Calculated effective electron mass, Debye temperature, bulk modulus and formation energy of crystals that contain cadmium

For this exercise I calculated the effective electron mass, Debye temperature, bulk modulus and formation energy of 19 crystals that contain cadmium with r2SCAN, running VASP, and collected the results in the table below.

\begin{tabular}{lrrrr}
\hline
crystal & electron mass (mₑ) & elastic Debye temperature (K) & bulk modulus (GPa) & formation energy (eV/atom) \\
\hline
TiCdN2 (I-42d) & 0.73 & 413.1 & 151 & -0.891 \\
CdSO4 (Cmcm) & 0.44 & 366.2 & 63 & -1.564 \\
KCdF3 (cubic perovskite) & 0.47 & 315.7 & 66 & -2.680 \\
GaInCdSiAs4 (I-4) & 0.05 & 299.4 & 67 & -0.309 \\
In2CdSnP4 (I-42m) & 0.07 & 298.3 & 67 & -0.270 \\
Cd2GeSnAsP3 (P1) & 0.06 & 296.6 & 66 & -0.162 \\
Al2GaCd3As3Se3 (Cm) & 0.10 & 269.1 & 62 & -0.637 \\
AlCd2AgS4 (I-42m) & 0.20 & 244.9 & 65 & -0.860 \\
CdSiSb2 (I-42d) & 0.04 & 236.5 & 51 & 0.016 \\
AlCd2CuSe4 (I-4) & 0.11 & 232.1 & 61 & -0.753 \\
CsCdCl3 (cubic perovskite) & 0.27 & 223.6 & 36 & -1.771 \\
MgCd5SeS5 (P31m) & 0.17 & 221.8 & 59 & -0.925 \\
In2CdS4 (I-4) & 0.22 & 217.7 & 32 & -0.774 \\
Y2CdSe4 (spinel) & 0.20 & 217.1 & 58 & -1.795 \\
AlCdCuHgSe4 (I-4) & 0.07 & 215.8 & 60 & -0.628 \\
Cd4TeSeS2 (I-4) & 0.11 & 190.2 & 53 & -0.711 \\
Cd4TeSeS2 (Amm2) & 0.11 & 188.9 & 53 & -0.694 \\
K4CdAs2 (R-3m) & 0.26 & 171.8 & 16 & -0.553 \\
AlCdAgHgTe4 (I-4) & 0.09 & 167.6 & 43 & -0.407 \\
\hline
\end{tabular}

Crystals with a higher Debye temperature mostly have a higher bulk modulus as well. Not every pair fits. The bulk modulus of CdSiSb2 is lower than that of AlCdCuHgSe4 (51 GPa against 60 GPa), although the Debye temperature of CdSiSb2 is higher (236.5 K against 215.8 K).

These results do not show that every crystal here can be made, and a few exist only on paper.